## Comparing bulk modulus and volume per atom across crystals that contain boron

Below are 11 crystals that contain boron. Their bulk modulus and volume per atom come from calculations with PET-OMat-S, run in UPET.

```
crystal	structure	bulk modulus (GPa)	volume per atom (Å³)
CoNiB2	P2_1/m	274	7.9
ZrB	rock salt	161	14.8
InBP2	P3m1	80	18.1
GaBSbP	I2_12_12_1	85	19.3
AlGaBN3	P3m1	213	9.5
BP	wurtzite	157	11.8
Fe2CoNiB2	Fmm2	228	8.8
Mo3B	Cmcm	264	13.2
B5Sb3As2	Imm2	106	16.6
MnFeB	P4/mbm	174	8.9
Fe2NiOsB4	Pm	255	8.6
```

Sorting the rows by bulk modulus reveals a pattern. Crystals whose bulk modulus is higher tend to have a volume per atom that is smaller, though not in every case. The tendency does not hold everywhere. Take Mo3B and MnFeB. The bulk modulus of Mo3B is 264 GPa and that of MnFeB is 174 GPa, so Mo3B has the higher bulk modulus. Even so, the volume per atom of Mo3B is larger than that of MnFeB, 13.2 Å³ compared with 8.9 Å³.